### Crystals of space group Pmmm: computed Fermi velocity and density of states near the Fermi level

Here are the calculated Fermi velocity and density of states near the Fermi level for 7 crystals of space group Pmmm, obtained with PBEsol in GPAW 26.7.0.

```
crystal   mean Fermi velocity (×10⁵ m/s)  DOS within 0.2 eV of the Fermi level (states/eV per atom)
Ni3Pd                                2.2                                                      1.625
MnFePdPt                             3.1                                                      1.111
TiTaAlRu                             3.8                                                      0.871
TaCo2Mo                              4.1                                                      0.903
TiPtSi2                              4.5                                                      0.543
InCuAgRh                             6.9                                                      0.233
ZrTaC2                               6.9                                                      0.387
```

The density of states near the Fermi level is highest for Ni3Pd (1.625 states/eV per atom) and lowest for InCuAgRh (0.233 states/eV per atom). The density of states near the Fermi level and the Fermi velocity mostly run opposite: where the density of states near the Fermi level is higher, the Fermi velocity tends to be lower. Compare TaCo2Mo with TiTaAlRu: density of states near the Fermi level 0.903 states/eV per atom against 0.871 states/eV per atom, Fermi velocity 4.1 ×10⁵ m/s against 3.8 ×10⁵ m/s. The density of states near the Fermi level of TaCo2Mo is higher, and still its Fermi velocity is higher.